## Maximum atomic spin moment, substitution energy and density of states near the Fermi level for a set of point defects in crystals that contain titanium

What follows is a table of 6 point defects in crystals that contain titanium with their maximum atomic spin moment, substitution energy and density of states near the Fermi level, each value calculated with PBE in SIESTA.

```
crystal    crystal structure                             defect  max. spin moment of an atom (μB)  substitution energy (eV)  DOS within 0.4 eV of the Fermi level (states/eV per atom)
TiCrO4                  Cmmm         In-doped, cell of 24 atoms                               1.8                      6.06                                                        0.3
Hf2Ti2C3N               R-3m         Mn-doped, cell of 32 atoms                               2.2                      2.85                                                        0.2
TiV3O8                  Cmmm         Cl-doped, cell of 24 atoms                               1.3                      2.34                                                        0.4
ZrTi2VC4                Pmmm         Mn-doped, cell of 32 atoms                               2.3                      1.66                                                        0.3
MgTiSnTe4                  –  Bi-doped, sheet, cell of 28 atoms                               0.7                      0.54                                                        0.5
TiRuO4                  Cmmm         Ta-doped, cell of 24 atoms                               0.8                     -0.02                                                        0.5
```

The density of states near the Fermi level tends to move opposite to the substitution energy, in the sense that crystals whose substitution energy is higher mostly have a lower density of states near the Fermi level. An example that does not follow the pattern is In-doped TiCrO4, whose substitution energy of 6.06 eV exceeds the 2.85 eV of Mn-doped Hf2Ti2C3N, while the density of states near the Fermi level of In-doped TiCrO4 (0.3 states/eV per atom) is higher than that of Mn-doped Hf2Ti2C3N (0.2 states/eV per atom). In-doped TiCrO4 comes out with the highest substitution energy in the table (6.06 eV), and Ta-doped TiRuO4 with the lowest substitution energy (-0.02 eV). These are neutral defects, and their energies assume the atoms are exchanged with the pure elements.